Computed formation energy and basal-plane thermal expansion coefficient at 300 K for crystals of space group P4/mmm that contain carbon

We ran PET-OMAD-S in UPET on 12 crystals of space group P4/mmm that contain carbon. What came out is the formation energy and basal-plane thermal expansion coefficient at 300 K you see in the table.

\begin{tabular}{lrr}
\hline
crystal & formation energy (eV/atom) & basal-plane thermal expansion coefficient at 300 K (×10⁻⁶/K) \\
\hline
Ta3NbC4 & -0.6763 & 6.3 \\
TiVC2 & -0.7355 & 10.0 \\
TiTa3C4 & -0.7951 & 6.4 \\
TiNbC2 & -0.8173 & 7.5 \\
HfNbC2 & -0.8484 & 6.8 \\
ZrTaC2 & -0.8514 & 6.0 \\
HfTaC2 & -0.8893 & 6.3 \\
HfTiC2 & -0.9049 & 7.0 \\
ZrHfC2 & -0.9690 & 5.5 \\
ZrTaCN & -1.2703 & 6.3 \\
HfTaCN & -1.2764 & 6.9 \\
Hf2CN & -1.5507 & 6.8 \\
\hline
\end{tabular}

For the formation energy, the two ends are Ta3NbC4 at -0.6763 eV/atom and Hf2CN at -1.5507 eV/atom. In this set of crystals, the basal-plane thermal expansion coefficient at 300 K and the formation energy don't show a clear connection. Split the table. The 3 crystals that contain nitrogen have a mean formation energy of -1.3658 eV/atom. The others have -0.8319 eV/atom.